# Results for crystals of three elements: volume per atom and density of states near the Fermi level

VASP 6.6.1 calculations at the r2SCAN level provide the volume per atom and density of states near the Fermi level listed here for 7 crystals of three elements. Unlike the other columns, the mean atomic mass comes directly from the formula.

| crystal | structure | volume per atom (Å³) | mean atomic mass (u) | DOS within 0.2 eV of the Fermi level (states/eV per atom) |
|---|---|---|---|---|
| TaNb3C4 | Imm2 | 11.59 | 63.5 | 0.791 |
| YMgAg | P-62m | 23.39 | 73.7 | 0.807 |
| InCu2Ag | Pm | 15.48 | 87.4 | 0.308 |
| V4Ge5Sn | I-4 | 18.13 | 68.6 | 0.828 |
| HfRu2N3 | P-3m1 | 10.22 | 70.4 | 0.612 |
| Al3Cu3Ir2 | C2/m | 13.09 | 82.0 | 0.274 |
| VWN | P4/nmm | 11.05 | 82.9 | 0.400 |

With 0.828 states/eV per atom, V4Ge5Sn has the highest density of states near the Fermi level listed, while Al3Cu3Ir2 has the lowest at 0.274 states/eV per atom. The table shows a tendency for a higher mean atomic mass to go along with a lower density of states near the Fermi level. Compared with TaNb3C4, YMgAg has the higher mean atomic mass (73.7 u against 63.5 u), yet its density of states near the Fermi level, at 0.807 states/eV per atom against 0.791 states/eV per atom, is higher.